### Calculated work function and density of states near the Fermi level of films that contain nickel

For 12 films that contain nickel, the work function and density of states near the Fermi level were calculated with vdW-DF-cx, using SIESTA, and are collected in the table below. All crystal structures had first been relaxed with PBE, and the calculations start from these.

| crystal | crystal structure | film | work function (eV) | DOS within 0.2 eV of the Fermi level (states/eV per atom) |
|---|---|---|---|---|
| Ni2SiGe(110) | Pmm2 | 9.1 Å | 4.6 | 0.28 |
| NiSi(001) | P2_13 | 4.5 Å | 4.8 | 0.40 |
| TiNiSi2(100) | Pmn2_1 | 7.6 Å | 4.2 | 0.47 |
| Al2NiRu(110) | P4/mmm | 8.5 Å | 4.7 | 0.54 |
| Co2NiSi6(100) | Immm | 3.8 Å | 4.6 | 0.54 |
| InNi2Bi(100) | Pmn2_1 | 4.1 Å | 3.9 | 0.82 |
| Fe3Ni2(001) | Immm | 20.0 Å | 4.0 | 0.92 |
| FeNi(11-20) | WC type | 8.8 Å | 4.0 | 1.03 |
| CoNiPt(010) | Imm2 | 7.3 Å | 4.8 | 1.44 |
| Ni3Pt2(001) | C2/m | 12.6 Å | 4.5 | 1.61 |
| NiPt(11-20) | WC type | 6.8 Å | 4.9 | 1.73 |
| Ni2Pd(11-20) | P-3m1 | 4.0 Å | 4.4 | 1.83 |

The highest density of states near the Fermi level belongs to Ni2Pd(11-20), at 1.83 states/eV per atom. The lowest density of states near the Fermi level belongs to Ni2SiGe(110), at 0.28 states/eV per atom. No clear connection between the density of states near the Fermi level and the work function can be read from this table. A mean density of states near the Fermi level of 1.59 states/eV per atom is found for the 3 crystals that contain platinum, against 0.76 states/eV per atom for the remaining ones.